In the table that follows, 8 point defects in crystals that contain silicon are listed together with their distance to the site's neighbours, change in volume per atom and density of states near the Fermi level, as calculated with PBEsol in Quantum ESPRESSO 7.5.

```
crystal	crystal structure	defect	mean distance to neighbours (Å)	change in volume (%)	DOS within 0.4 eV of the Fermi level (states/eV per atom)
ScAuSi	P-6m2	25% Ti	2.918	-2.7	0.3
TiSi	Pnma	12.5% Sb	2.699	4.4	0.5
TiWSi4	F222	Ta-doped, cell of 36 atoms	2.817	0.4	0.4
Zr3Mo3Si2	R32	25% Zn, −2% biaxial strain in the (0001) plane	2.890	0.8	1.0
ZrTi3Si4	Pm	12.5% Al	2.653	1.6	0.4
LaRu2Si2	I4/mmm	Sb-doped, cell of 25 atoms	2.557	2.3	0.5
Pd2Si	P-62m	11.1% Ga	2.520	0.7	0.3
PtSi	Pnma	25% Pd	2.657	-0.5	0.3
```

At one end of the range lies TiSi with 12.5% Sb, with a change in volume per atom of 4.4 %, and at the other end lies ScAuSi with 25% Ti, with a change in volume per atom of -2.7 %. Crystals with a higher density of states near the Fermi level tend to have a larger change in volume per atom as well. Comparison of Zr3Mo3Si2 with 25% Zn with TiSi with 12.5% Sb shows a departure from this pattern. The density of states near the Fermi level of Zr3Mo3Si2 with 25% Zn is higher (1.0 states/eV per atom compared with 0.5 states/eV per atom), whereas its change in volume per atom is smaller (0.8 % compared with 4.4 %). A mean change in volume per atom of 2.1 % is obtained for the 3 crystals that contain titanium, as compared with 0.1 % for the others.